# Calculated mean nearest-neighbour distance, energy above the bulk and band gap across single layers that contain selenium

Listed below are 7 single layers that contain selenium with their mean nearest-neighbour distance, energy above the bulk and band gap, all calculated with r2SCAN+D4 in VASP 6.6.1.

\begin{tabular}{lrrr}
\hline
crystal & mean nearest-neighbour distance (Å) & energy above the bulk (J/m²) & band gap (eV) \\
\hline
Sb2TeSe2 & 2.872 & 0.269 & 1.0 \\
Sb2Se3 & 2.828 & 0.260 & 0.8 \\
Bi2Sb2Te3Se3 & 2.897 & 0.254 & 0.9 \\
InSbSe3 & 2.761 & 0.253 & 1.0 \\
Bi3Se4 & 2.898 & 0.230 & 0.0 \\
GaSe & 2.447 & 0.228 & 2.5 \\
AlSe & 2.448 & 0.182 & 1.9 \\
\hline
\end{tabular}

Bi3Se4 has the largest mean nearest-neighbour distance in the table, at 2.898 Å, and GaSe the smallest, at 2.447 Å. Crystals with a larger mean nearest-neighbour distance mostly have a smaller band gap, though there are exceptions. Consider Sb2TeSe2 and Sb2Se3. Although the mean nearest-neighbour distance of Sb2TeSe2 is larger (2.872 Å against 2.828 Å), its band gap is larger: 1.0 eV against 0.8 eV.